# Table of volume per atom and density for crystals that contain arsenic

The following table gives the volume per atom and density for 12 crystals that contain arsenic. The values are results of optB86b-vdW calculations run in VASP. Unlike the other columns, the mean atomic mass is derived from the formula alone and not from the calculations.

```
crystal     structure  volume per atom (Å³)  density (g/cm³)  mean atomic mass (u)
Cs4CdAsP          R3m                45.342            3.924                   107
NbCd2SbAs4       Pmm2                28.532            5.378                    92
Al4Sb3As         Amm2                28.098            4.049                    69
GaIn3As4           Cm                27.490            5.390                    89
AlIn3As4           Cm                27.410            5.082                    84
AlGaSbAs          R3m                26.535            4.590                    73
GePbAs2         I-42d                26.085            6.838                   107
BaRu2As2       I4/mmm                21.130            7.691                    98
GaBSbAs           R3m                20.752            5.545                    69
WAsBr          P6_3mc                20.418            9.181                   113
WAsBr            P3m1                20.106            9.323                   113
NbAs           I4_1md                17.666            7.887                    84
```

The density and the volume per atom show a broad tendency to run in opposite directions. Crystals with a higher density mostly have a smaller volume per atom. The trend does not hold for all pairs. The density of NbCd2SbAs4 is higher than that of AlGaSbAs (5.378 g/cm³ against 4.590 g/cm³), but its volume per atom is larger (28.532 Å³ against 26.535 Å³).

NbCd2SbAs4 has the larger volume per atom, yet it is denser than AlGaSbAs. Its atoms are heavier on average (92 u against 73 u), and that accounts for the difference in density. For the rest of the table the mean density is 6.795 g/cm³, whereas for the 3 crystals that contain aluminium it is 4.574 g/cm³.